# Transverse speed of sound, formation energy and lattice parameter a of crystals of the Cu3Au type

We calculated the transverse speed of sound, formation energy and lattice parameter a of 16 crystals of the Cu3Au type with SevenNet-l3i5. The calculations were run in SevenNet. The results are in the table.

| crystal | transverse speed of sound (km/s) | formation energy (eV/atom) | a (Å) |
|---|---|---|---|
| CaSn3 | 1.14 | -0.3733 | 4.78 |
| MnAu3 | 1.18 | -0.0078 | 4.07 |
| Au3Pt | 1.24 | 0.0405 | 4.11 |
| Pt3Pb | 1.44 | -0.1021 | 4.13 |
| MnAg3 | 1.62 | 0.1573 | 4.10 |
| Ag3Pt | 1.78 | 0.0127 | 4.10 |
| HfCo3 | 1.82 | -0.2880 | 3.73 |
| Ru3Sb | 1.95 | 0.0984 | 3.93 |
| NbZn3 | 2.32 | -0.1742 | 3.95 |
| TaIr3 | 2.35 | -0.6872 | 3.93 |
| NbIr3 | 2.43 | -0.5773 | 3.93 |
| Ni3Sb | 2.43 | -0.1578 | 3.72 |
| ZrAl3 | 2.56 | -0.4977 | 4.11 |
| Mn3Pt | 2.62 | -0.0303 | 3.67 |
| GaNi3 | 2.75 | -0.3074 | 3.58 |
| TiNi3 | 3.05 | -0.4788 | 3.61 |

Of all the crystals, TiNi3 has the highest transverse speed of sound (3.05 km/s). CaSn3 has the lowest transverse speed of sound (1.14 km/s). The transverse speed of sound and the lattice parameter a tend to move in opposite directions. A crystal with a higher transverse speed of sound usually has a smaller lattice parameter a. An exception is ZrAl3. Its transverse speed of sound is higher than that of HfCo3, at 2.56 km/s against 1.82 km/s. Its lattice parameter a is larger, though, at 4.11 Å against 3.73 Å.